Crystals of space group P2/m that contain sulfur and their calculated lattice parameter b and lattice parameter a

For 18 crystals of space group P2/m that contain sulfur, we calculated the lattice parameter b and lattice parameter a with LDA, using CP2K 2026.2. The results are collected in the table below. The column for the mean atomic mass is derived from the formula rather than from the calculations.

| crystal | mean atomic mass (u) | b (Å) | a (Å) |
|---|---|---|---|
| Al2Si2TeS | 45 | 3.8219 | 6.546 |
| ZrSnSe2S2 | 72 | 3.6699 | 5.757 |
| Zn3SeS2 | 57 | 3.5594 | 6.429 |
| Sn3SeS2 | 83 | 4.0799 | 7.058 |
| Sb4Te4SeS | 111 | 4.1558 | 7.204 |
| BiSbTeSeS | 114 | 4.1112 | 7.124 |
| VSnS4 | 50 | 3.4076 | 5.286 |
| Pb3SeS2 | 127 | 4.1569 | 7.196 |
| Sb4Se3S3 | 82 | 3.9266 | 6.767 |
| TiSnS4 | 49 | 3.4854 | 5.418 |
| Sb2TeSeS | 96 | 4.0565 | 7.023 |
| Sn4TeSeS2 | 93 | 4.1713 | 7.181 |
| Bi4Te4SeS | 146 | 4.2518 | 7.364 |
| Zr2TiSnS8 | 50 | 3.5337 | 6.194 |
| ZrSnS4 | 56 | 3.6018 | 5.574 |
| TiMoS4 | 45 | 3.2140 | 5.550 |
| Al4Se3S3 | 44 | 3.5351 | 6.118 |
| BiSbTeS2 | 104 | 4.0632 | 7.057 |

The lattice parameter b ranges from 3.2140 Å for TiMoS4 to 4.2518 Å for Bi4Te4SeS. In general, the lattice parameter a is larger where the lattice parameter b is larger, with some exceptions. Compared with Zr2TiSnS8, ZrSnS4 has a larger lattice parameter b (3.6018 Å versus 3.5337 Å) but a lattice parameter a that is smaller (5.574 Å versus 6.194 Å), contrary to the general tendency.